## The minimum direct gap, ionisation energy and electron affinity of films with (11-20) faces that contain sulfur

For each of 14 films with (11-20) faces that contain sulfur, the table gives the minimum direct gap, ionisation energy and electron affinity as calculated with HSE06@PBE in GPAW. Before these calculations, the crystal structures were relaxed with PBEsol.

\begin{tabular}{lrrrrr}
\hline
crystal & crystal structure & film & minimum direct gap (eV) & ionisation energy (eV) & electron affinity (eV) \\
\hline
GaInS3(11-20) & R3c & 12.7 Å & 2.44 & 7.3 & 4.9 \\
ZnS(11-20) & P6\_3mc & 9.5 Å & 3.78 & 6.9 & 3.2 \\
LiNbS3(11-20) & R-3 & 12.3 Å & 2.05 & 6.8 & 4.8 \\
CdS(11-20) & wurtzite & 6.2 Å & 2.98 & 6.7 & 3.8 \\
MgCdTeS(11-20) & P3m1 & 4.3 Å & 3.59 & 6.6 & 3.1 \\
ZnHgS2(11-20) & P3m1 & 7.9 Å & 2.51 & 6.6 & 4.1 \\
CdHgS2(11-20) & P3m1 & 8.3 Å & 2.24 & 6.5 & 4.3 \\
ZnCdSeS(11-20) & R3m & 8.0 Å & 2.70 & 6.5 & 3.8 \\
Mg3Te2S(11-20) & P3m1 & 6.5 Å & 3.19 & 6.1 & 3.0 \\
YNbSN2(11-20) & P-6m2 & 5.5 Å & 2.11 & 6.0 & 3.9 \\
GeS(11-20) & R3m & 3.8 Å & 2.19 & 5.4 & 3.6 \\
Pb3TeSeS(11-20) & P3m1 & 4.3 Å & 2.09 & 5.2 & 3.1 \\
KBiS2(11-20) & R-3m & 12.3 Å & 2.51 & 4.9 & 2.4 \\
La2SO2(11-20) & P-3m1 & 8.0 Å & 3.97 & 4.9 & 1.1 \\
\hline
\end{tabular}

There is a general tendency for a higher ionisation energy to be accompanied by a larger electron affinity. Compare ZnS(11-20) with CdHgS2(11-20): the ionisation energy is 6.9 eV for ZnS(11-20) and 6.5 eV for CdHgS2(11-20), so higher for ZnS(11-20), whereas the electron affinity of ZnS(11-20), 3.2 eV, is smaller than that of CdHgS2(11-20), 4.3 eV. The comparison of MgCdTeS(11-20) with YNbSN2(11-20) gives a further exception. The ionisation energy is 6.6 eV for MgCdTeS(11-20) and 6.0 eV for YNbSN2(11-20), so MgCdTeS(11-20) has the higher ionisation energy, yet its electron affinity of 3.1 eV is smaller than the value of 3.9 eV for YNbSN2(11-20).